**Crystals that contain molybdenum: density, maximum atomic spin moment and mean nearest-neighbour distance**

The following table gives density, maximum atomic spin moment and mean nearest-neighbour distance for 6 crystals that contain molybdenum, as calculated by VASP at the r2SCAN level. The mean atomic mass listed for each crystal follows directly from its formula.

| crystal | structure | density (g/cm³) | max. spin moment of an atom (μB) | mean nearest-neighbour distance (Å) | mean atomic mass (u) |
|---|---|---|---|---|---|
| V3MoO8 | C2/m | 5.1 | 1.5 | 1.936 | 31.4 |
| HfTi2MoO8 | Pmmm | 6.1 | 1.7 | 1.992 | 41.5 |
| Y5Mo2O12 | C2/m | 5.5 | 0.3 | 2.110 | 43.6 |
| HfTiNbMoO8 | P2 | 5.8 | 2.3 | 1.972 | 45.3 |
| KIn2MoF6 | Fm-3m | 4.3 | 2.6 | 2.322 | 47.9 |
| Cs2MoBr6 | Fm-3m | 4.4 | 1.8 | 2.838 | 93.5 |

Mean nearest-neighbour distance ranges from 1.936 Å for V3MoO8 to 2.838 Å for Cs2MoBr6. A larger mean nearest-neighbour distance mostly goes with a higher mean atomic mass. One exception: mean nearest-neighbour distance is 1.992 Å for HfTi2MoO8 and 1.972 Å for HfTiNbMoO8, while mean atomic mass is 41.5 u for HfTi2MoO8 and 45.3 u for HfTiNbMoO8, so the mean atomic mass of HfTi2MoO8 is lower despite its larger mean nearest-neighbour distance.